Computed density, mean nearest-neighbour distance and formation energy for crystals of three elements

Listed below are 12 crystals of three elements together with their density, mean nearest-neighbour distance and formation energy. These values were obtained from calculations with PBE performed in CP2K.

| crystal | structure | density (g/cm³) | mean nearest-neighbour distance (Å) | formation energy (eV/atom) |
|---|---|---|---|---|
| Ca2SbCl | P3m1 | 2.8 | 2.914 | -1.4721 |
| ZnCdO2 | P-4m2 | 6.0 | 2.072 | -1.1961 |
| Nb2V3C5 | I4/mmm | 6.6 | 2.107 | -0.4647 |
| Cr2WB3 | C2/m | 9.7 | 1.989 | -0.4463 |
| Ge2PbSe3 | P-3m1 | 6.5 | 2.896 | -0.3329 |
| AlIn3As4 | P-43m | 5.0 | 2.576 | -0.2875 |
| GaInN2 | Pmc2_1 | 6.3 | 2.031 | -0.1764 |
| Al5CoCu | Cm | 4.3 | 2.551 | -0.1280 |
| Si4Ge7Pb3 | Cm | 5.6 | 2.498 | 0.1851 |
| HfSi2Ge3 | P3m1 | 5.2 | 2.466 | 0.2290 |
| Si2Pb3C3 | Amm2 | 7.0 | 2.065 | 1.0911 |
| GePb6C5 | Cm | 8.8 | 2.372 | 1.2898 |

The density was highest for Cr2WB3, at 9.7 g/cm³, and lowest for Ca2SbCl, at 2.8 g/cm³. On the whole, the density decreased as the mean nearest-neighbour distance increased, so that crystals with a larger mean nearest-neighbour distance mostly had a lower density. This did not hold for Ge2PbSe3 and HfSi2Ge3. The mean nearest-neighbour distance of Ge2PbSe3, 2.896 Å, exceeded that of HfSi2Ge3, 2.466 Å, but the density of Ge2PbSe3 was higher, at 6.5 g/cm³ against 5.2 g/cm³. With values of mean nearest-neighbour distance of 2.914 Å and 2.896 Å, Ca2SbCl and Ge2PbSe3 were almost alike in this respect, yet their density was clearly different: 2.8 g/cm³ for Ca2SbCl and 6.5 g/cm³ for Ge2PbSe3. For the rest of the table the mean density was 5.7 g/cm³, whereas for the 3 crystals that contain carbon it was 7.5 g/cm³.

PBE usually gives volumes slightly larger than measured ones, and therefore densities that are slightly too low.